The maximum zone-centre phonon frequency without LO shift, Poisson's ratio, elastic constant C12 and transverse speed of sound listed here for 11 crystals that contain cadmium are calculated values (PET-MAD-S 1.6, UPET 0.3.1).

```
crystal        structure  max. phonon at Γ, no LO shift (cm⁻¹)  Poisson's ratio  C12 (GPa)  transverse speed of sound (km/s)
TiTl2CdTe4         I-42m                                 266.2           0.2884      15.77                             1.280
Zn4CdTeSe4           R3m                                 233.0           0.3038      34.83                             2.109
ZnCdTe2              R3m                                 175.1           0.3087      27.84                             1.801
Zn3Cd3Te5Se         P3m1                                 216.4           0.3192      30.92                             1.768
CdTe              P3_121                                 159.0           0.3295      27.26                             1.617
Zn5Cd2S7             R3m                                 353.7           0.3326      52.10                             2.446
CdZnS2             P-4m2                                 313.7           0.3468      36.03                             2.251
CdHgTeSe             R3m                                 157.4           0.3666      32.65                             1.360
SrCdF4            P4/mmm                                 380.1           0.3694      74.85                             2.213
CdPd2        cubic Laves                                 312.6           0.3949     112.04                             1.614
CdO          zinc blende                                 343.2           0.4400     105.43                             1.434
```

On the whole, the Poisson's ratio is higher for crystals whose elastic constant C12 is higher. An exception: Zn4CdTeSe4 has a higher elastic constant C12 than CdTe (34.83 GPa against 27.26 GPa), yet its Poisson's ratio is lower (0.3038 against 0.3295). Likewise, Zn5Cd2S7 has a higher elastic constant C12 than CdHgTeSe (52.10 GPa vs. 32.65 GPa), while its Poisson's ratio is lower (0.3326 vs. 0.3666).